Below are the calculated maximum zone-centre phonon frequency without LO shift and longitudinal speed of sound of 13 crystals that contain cobalt. The calculations used EAM as implemented in LAMMPS 22 Jul 2025. The mean atomic mass depends only on the formula of a crystal and is therefore not part of the calculated results.

```
crystal      structure  mean atomic mass (u)  max. phonon at Γ, no LO shift (cm⁻¹)  longitudinal speed of sound (km/s)
Co2NiPt3          C2/m                 127.0                                 252.9                                 4.3
Co2PdPt           Cmmm                 104.8                                 269.9                                 4.8
Fe3Co4Pd4Pt       Pmm2                  85.3                                 260.7                                 4.8
CoCu2Ag             P2                  73.5                                 256.6                                 4.3
CoNi2Pd            R3m                  70.7                                 294.8                                 5.0
Fe2CoNi3Pd2       C2/m                  69.9                                 286.2                                 4.8
Co5Ni4Ag          P3m1                  63.7                                 311.1                                 5.1
CoNiCu2           R-3m                  61.2                                 302.6                                 5.1
Co2NiCu          P-6m2                  60.0                                 306.1                                 5.3
FeCo3Ni             Cm                  58.3                                 294.2                                 5.3
FeCo2Ni           Cmmm                  58.1                                 313.5                                 5.2
Fe4CoNi3           R3m                  57.3                                 296.4                                 5.0
Al2CoAg            R3m                  55.2                                 295.1                                 5.3
```

Crystals with a higher maximum zone-centre phonon frequency without LO shift tend to have a higher longitudinal speed of sound as well, though not in every case. A departure from this pattern is seen for Co5Ni4Ag and FeCo3Ni. Their maximum zone-centre phonon frequencies without LO shift are 311.1 cm⁻¹ and 294.2 cm⁻¹, so Co5Ni4Ag has the higher maximum zone-centre phonon frequency without LO shift, but the longitudinal speeds of sound are 5.1 km/s and 5.3 km/s, so the longitudinal speed of sound of Co5Ni4Ag is lower.